Fermi velocity, Young's modulus, Poisson's ratio and density of states near the Fermi level of crystals that contain arsenic

r2SCAN calculations with the unnamed plane-wave code were performed for 8 crystals that contain arsenic, and the resulting Fermi velocity, Young's modulus, Poisson's ratio and density of states near the Fermi level are given in the table.

```
crystal           mean Fermi velocity (×10⁵ m/s)  Young's modulus (GPa)  Poisson's ratio  DOS within 0.2 eV of the Fermi level (states/eV per atom)
Nb2AsP (P-6m2)                               3.4                 279.45            0.241                                                       0.20
Mo2BAs (P-6m2)                               4.4                 336.73            0.258                                                       0.37
In2AsP (P-4m2)                              10.0                  81.01            0.286                                                       0.37
In2SbAs (P-4m2)                             10.0                  62.41            0.289                                                       0.40
GaAlAs2 (P4/mmm)                             6.8                  72.67            0.360                                                       0.49
Mo2SbAs (P-6m2)                              5.1                 245.89            0.261                                                       0.50
In2AsP (R-3m)                                6.8                  93.49            0.300                                                       0.51
TiAs (rock salt)                             4.5                 183.10            0.255                                                       0.76
```

In most cases, the Fermi velocity is higher where the Poisson's ratio is higher. One counterexample is found in GaAlAs2, whose Poisson's ratio is higher than that of In2AsP (P-4m2) (0.360 against 0.286) while its Fermi velocity is lower (6.8 ×10⁵ m/s against 10.0 ×10⁵ m/s). With 0.360, the Poisson's ratio of GaAlAs2 is the highest in the set. The lowest Poisson's ratio, 0.241, is calculated for Nb2AsP.